Table of densities of states near the Fermi level for crystals of space group Immm

LDA calculations in SIESTA 5.4.2 give the densities of states near the Fermi level shown below for 16 crystals of space group Immm. Prior to these runs, each structure was relaxed with PBEsol. Only the mean atomic mass is not a calculated quantity, as it is set by the formula.

| crystal | mean atomic mass (u) | DOS within 0.2 eV of the Fermi level (states/eV per atom) |
|---|---|---|
| Zr2VN3 | 46 | 0.56 |
| CrB4 | 19 | 0.10 |
| Mn2ZnS3 | 45 | 0.56 |
| Ti2VC3 | 30 | 0.33 |
| Fe2MoB4 | 36 | 0.56 |
| Cr3P4 | 40 | 0.56 |
| In3Ni | 101 | 0.45 |
| PtGe2Se3 | 96 | 0.36 |
| NiW2B2 | 90 | 0.31 |
| Ti4NbN5 | 35 | 0.42 |
| WMo2Si6 | 60 | 0.08 |
| VPt2 | 147 | 0.69 |
| CrGe2Se3 | 72 | 0.26 |
| Ta2NbC3 | 82 | 0.31 |
| Zr3CN2 | 52 | 0.28 |
| CoW2B2 | 90 | 0.48 |

Here the mean atomic mass and the density of states near the Fermi level are not clearly related. Of all entries, VPt2 has the highest density of states near the Fermi level, at 0.69 states/eV per atom, and WMo2Si6 the lowest, at 0.08 states/eV per atom. Mean density of states near the Fermi level: 0.53 states/eV per atom for the 3 crystals that contain vanadium, 0.36 states/eV per atom for the others.